**Crystals of space group Pm-3m: formation energy, bulk modulus and density**

This page gathers formation energy, bulk modulus and density for 9 crystals of space group Pm-3m. None of these numbers are measured. They come from PBEsol calculations run in the unnamed plane-wave code.

```
crystal   formation energy (eV/atom)  bulk modulus (GPa)  density (g/cm³)
Ca3MgO                        -1.182               43.77             2.24
Cd4S3O                        -0.568               91.64             6.45
Co3RuSi8                      -0.503              192.97             5.32
Sr3MgO                        -1.094               34.18             3.50
ThSc3As4                      -1.322               93.84             6.24
Ni3RuSi8                      -0.469              170.94             5.17
Ba3MgO                        -1.058               29.58             4.52
CeZr3O8                       -3.450              237.27             6.59
Sr4Te3S                       -1.792               38.43             4.68
```

The bulk modulus ranges from 29.58 GPa for Ba3MgO up to 237.27 GPa for CeZr3O8. Crystals with a higher density tend to have a higher bulk modulus as well, though not in every case.

Not every pair follows this. For Cd4S3O the density is 6.45 g/cm³ and the bulk modulus is 91.64 GPa. For Co3RuSi8 they are 5.32 g/cm³ and 192.97 GPa. So the higher density here comes with the lower bulk modulus. Averaged over the 3 crystals that contain magnesium, the bulk modulus is 35.84 GPa, compared with 137.52 GPa for the rest. The series Ca3MgO 43.77 GPa, Sr3MgO 34.18 GPa, Ba3MgO 29.58 GPa shows a steady drop in bulk modulus as one element moves down its group.